# Computed band gaps for a set of crystals that contain zinc

For 9 crystals that contain zinc, the band gaps were calculated with HSE06, using the unnamed code. The results are gathered in the table below. Before these calculations, the structures had been relaxed with another method, r2SCAN+rVV10. The mean atomic mass in the table is not a result of the calculations. It follows directly from the formula.

```
crystal  structure  mean atomic mass (u)  band gap (eV)
ZnH6C2      P2_1/c                    11            5.5
ZnMoO4        C2/c                    38            4.1
ZnGe2H6     P2_1/c                    24            3.3
ZnPbO2        P4mm                    76            2.7
ZnPb2H6     P2_1/c                    54            1.5
ZnS           Cmcm                    49            1.3
ZnSnSe2      P-6m2                    86            0.8
ZnS      rock salt                    49            0.7
ZnPbSe2      P-6m2                   108            0.7
```

If we compare the mean atomic mass with the band gap, we see a general tendency for a higher mean atomic mass to come with a smaller band gap. We should not read too much into this tendency. For ZnPbO2 the mean atomic mass is 76 u and for ZnS (rock salt) it is 49 u, so ZnPbO2 has the higher mean atomic mass. Its band gap, however, is larger, at 2.7 eV against 0.7 eV.